# Table of maximum gap near the Fermi level, substitution energy, distance to the site's neighbours and change in volume per atom for point defects in crystals that contain sulfur

The values of maximum gap near the Fermi level, substitution energy, distance to the site's neighbours and change in volume per atom shown here for 12 point defects in crystals that contain sulfur come from PBE calculations carried out in the unnamed code.

```
crystal      crystal structure                                                               defect  max. gap near the Fermi level (eV)  substitution energy (eV)  mean distance to neighbours (Å)  change in volume (%)
Al2S3                       Cc                                            N-doped, cell of 30 atoms                                2.28                       2.5                           1.8020                −1.383
Al2CS                      R3m  N-doped, −3.6% biaxial strain in the (0001) plane, cell of 28 atoms                                0.90                      −1.9                           1.9450                −0.746
MgZn3Hg2S6                  Cm                                           Ga-doped, cell of 24 atoms                                0.91                       1.0                           2.3524                 1.784
AlInHgSe2S2                 C2                                           Ga-doped, cell of 35 atoms                                1.25                       0.0                           2.4349                −0.105
ZnS                        R3m                                           Se-doped, cell of 40 atoms                                1.95                       0.3                           2.4428                 0.794
Zn3Cd3Se2S4               P3m1                                            P-doped, cell of 36 atoms                                0.90                       2.2                           2.4552                 0.033
CdS                   wurtzite                                           Mg-doped, cell of 36 atoms                                1.22                      −1.5                           2.4825                −0.661
Ag3SbS3                    R3c                                           Sn-doped, cell of 42 atoms                                0.87                       0.1                           2.5813                −1.032
Zn3SeS2                   P3m1                                            I-doped, cell of 48 atoms                                1.46                       2.1                           2.7944                 2.485
HfSeS                      R3m                                           Br-doped, cell of 24 atoms                                0.42                      −0.1                           2.8143                −0.439
PbS                  rock salt                                           Se-doped, cell of 32 atoms                                0.47                       0.0                           3.0573                 0.676
Pb3TeS2                  P-3m1                                           Se-doped, cell of 24 atoms                                0.36                      −0.3                           3.1474                −1.312
```

The distance to the site's neighbours and the maximum gap near the Fermi level run roughly against each other in this table, in that a larger distance to the site's neighbours usually comes with a smaller maximum gap near the Fermi level. This does not hold for I-doped Zn3SeS2 and N-doped Al2CS. The distance to the site's neighbours of I-doped Zn3SeS2 is larger (2.7944 Å against 1.9450 Å), but its maximum gap near the Fermi level of 1.46 eV is larger than the 0.90 eV of N-doped Al2CS.

The maximum gap near the Fermi level ranges from 0.36 eV for Se-doped Pb3TeS2 up to 2.28 eV for N-doped Al2S3. The distance to the site's neighbours of I-doped Zn3SeS2 and of Br-doped HfSeS is nearly identical, at 2.7944 Å and 2.8143 Å, yet the maximum gap near the Fermi level is 1.46 eV for I-doped Zn3SeS2 and 0.42 eV for Br-doped HfSeS. The 3 crystals that contain aluminium have a mean maximum gap near the Fermi level of 1.48 eV, compared with 0.95 eV for the rest. The defects are neutral, and their energies are for atoms exchanged with the pure elements.